# Crystals of space group Pa-3 that contain arsenic, computed lattice parameter a, Young's modulus and longitudinal speed of sound

The following table contains the lattice parameter a, Young's modulus and longitudinal speed of sound of 6 crystals of space group Pa-3 that contain arsenic. All values are calculated, using PET-OMAD-S in UPET 0.3.1.

| crystal | a (Å) | Young's modulus (GPa) | longitudinal speed of sound (km/s) |
|---|---|---|---|
| NiAs2 | 5.72 | 140.0 | 5.1 |
| PtAs2 | 5.99 | 195.7 | 4.8 |
| PdAs2 | 5.99 | 143.1 | 4.9 |
| SiAs2 | 6.03 | 131.6 | 5.4 |
| GaAs | 6.94 | 94.1 | 4.4 |
| AlAs | 6.95 | 96.4 | 5.4 |

The largest lattice parameter a in the table belongs to AlAs, at 6.95 Å. The smallest belongs to NiAs2, at 5.72 Å. On the whole, the lattice parameter a is smaller where the Young's modulus is higher, though the tendency is not strict. Comparing PtAs2 with NiAs2 gives a counterexample. The Young's modulus is higher for PtAs2 (195.7 GPa against 140.0 GPa), while the lattice parameter a is larger (5.99 Å against 5.72 Å).